Band gap and ionisation energy of films that contain tellurium

We have now calculated the band gap and ionisation energy for 12 films that contain tellurium, using LDA in Quantum ESPRESSO, and the results are collected in the table. The crystal structures were relaxed beforehand with PBE.

```
crystal            crystal structure                     film  band gap (eV)  ionisation energy (eV)
LaSbTe(100)                   P4/nmm                    8.8 Å            0.2                     4.7
Sc2GeTe4(100)                  I-4m2                    8.9 Å            0.6                     5.0
Hg2TeSe(11-20)                  P3m1                    9.1 Å            0.6                     5.5
Cd3TeSe2(110)                      –  13 Å, Te at the surface            0.7                     5.5
Pb2TeSe(11-20)                  R-3m                    9.0 Å            1.0                     5.1
PbTe(001)                  rock salt                   19.7 Å            1.0                     5.0
ZnTe(110)                zinc blende                   13.1 Å            1.4                     5.4
Zn4CdTe2S3(11-20)                R3m                    8.3 Å            1.5                     5.8
Cd2TeS(11-20)                      –   8 Å, Te at the surface            1.6                     5.9
NaAuTe(11-20)               P6_3/mmc                    9.4 Å            1.8                     5.3
ZnBeTeS(11-20)                   R3m                    7.8 Å            1.9                     5.6
ZnCd2Te2S(010)                    Cm                    4.4 Å            2.0                     5.8
```

The ionisation energy ranges from 4.7 eV for LaSbTe(100) up to 5.9 eV for Cd2TeS(11-20). On the whole, the ionisation energy follows the band gap upward, although some crystals may not fit the trend. A case that breaks the pattern is Pb2TeSe(11-20) next to Hg2TeSe(11-20). Its band gap is larger, 1.0 eV compared with 0.6 eV, and still its ionisation energy is lower, 5.1 eV compared with 5.5 eV. For the 4 crystals that contain sulfur, the ionisation energy comes to 5.8 eV on average, against 5.2 eV for the remaining ones.